Table of change in volume per atom and distance to the site's neighbours for point defects in crystals that contain aluminium

For 18 point defects in crystals that contain aluminium, the table gives the change in volume per atom and distance to the site's neighbours as calculated in UPET 0.3.1 at the PET-OMAD-S level.

```json
[
  {"crystal": "Al12W", "crystal structure": "Im-3", "defect": "Ta-doped, cell of 52 atoms", "change in volume (%)": 0.669, "mean distance to neighbours (Å)": 2.740},
  {"crystal": "Al2Ga4P5N", "crystal structure": "C2", "defect": "Pb-doped, cell of 36 atoms", "change in volume (%)": 2.150, "mean distance to neighbours (Å)": 2.363},
  {"crystal": "Al7GaSb4As4", "crystal structure": "Cm", "defect": "25% Sn", "change in volume (%)": 0.226, "mean distance to neighbours (Å)": 2.657},
  {"crystal": "NaAlSi", "crystal structure": "P4/nmm", "defect": "Ge-doped, cell of 24 atoms", "change in volume (%)": 0.735, "mean distance to neighbours (Å)": 2.570},
  {"crystal": "AlInAs2", "crystal structure": "R3m", "defect": "Ge-doped, −1.2% biaxial strain in the (0001) plane, cell of 28 atoms", "change in volume (%)": -0.830, "mean distance to neighbours (Å)": 2.460},
  {"crystal": "Nb2AlC", "crystal structure": "R-3m", "defect": "25% Ga", "change in volume (%)": -0.340, "mean distance to neighbours (Å)": 2.988},
  {"crystal": "Al5Ga2", "crystal structure": "R-3m", "defect": "20% Pb", "change in volume (%)": 17.183, "mean distance to neighbours (Å)": 3.196},
  {"crystal": "Al3Ni2", "crystal structure": "P-3m1", "defect": "Ga-doped, cell of 30 atoms", "change in volume (%)": 0.028, "mean distance to neighbours (Å)": 2.417},
  {"crystal": "AlGa2Sb3", "crystal structure": "P3m1", "defect": "Cd-doped, cell of 36 atoms", "change in volume (%)": 0.759, "mean distance to neighbours (Å)": 2.756},
  {"crystal": "Li2AlGa2Ge", "crystal structure": "Cm", "defect": "Cd-doped, cell of 24 atoms", "change in volume (%)": 1.592, "mean distance to neighbours (Å)": 2.742},
  {"crystal": "Al3SbAs2", "crystal structure": "Imm2", "defect": "Si-doped, cell of 30 atoms", "change in volume (%)": -1.294, "mean distance to neighbours (Å)": 2.438},
  {"crystal": "Al3Ni2Pt", "crystal structure": "Cmmm", "defect": "8.33% Ga", "change in volume (%)": 0.113, "mean distance to neighbours (Å)": 2.721},
  {"crystal": "Al3Rh2Ir", "crystal structure": "Cmmm", "defect": "Cd-doped, cell of 24 atoms", "change in volume (%)": 1.885, "mean distance to neighbours (Å)": 2.669},
  {"crystal": "Al2NiRu", "crystal structure": "P4/mmm", "defect": "25% Fe", "change in volume (%)": -0.415, "mean distance to neighbours (Å)": 2.690},
  {"crystal": "Al5Mo", "crystal structure": "P6_322", "defect": "Ga-doped, cell of 36 atoms", "change in volume (%)": 0.063, "mean distance to neighbours (Å)": 2.786},
  {"crystal": "AlGa2N3", "crystal structure": "R3", "defect": "8.33% S", "change in volume (%)": 5.061, "mean distance to neighbours (Å)": 2.268},
  {"crystal": "Nb6AlSb", "crystal structure": "Pm-3", "defect": "25% Pb", "change in volume (%)": 1.147, "mean distance to neighbours (Å)": 2.979},
  {"crystal": "GaAlN2", "crystal structure": "Cm", "defect": "16.7% Sn", "change in volume (%)": 3.450, "mean distance to neighbours (Å)": 2.056}
]
```

Of all entries, Al5Ga2 with 20% Pb has the largest distance to the site's neighbours (3.196 Å) and GaAlN2 with 16.7% Sn the smallest distance to the site's neighbours (2.056 Å). No clear trend links the distance to the site's neighbours to the change in volume per atom across these crystals. Averaged over the 3 crystals that contain nitrogen, the distance to the site's neighbours is 2.229 Å. For the rest it is 2.721 Å.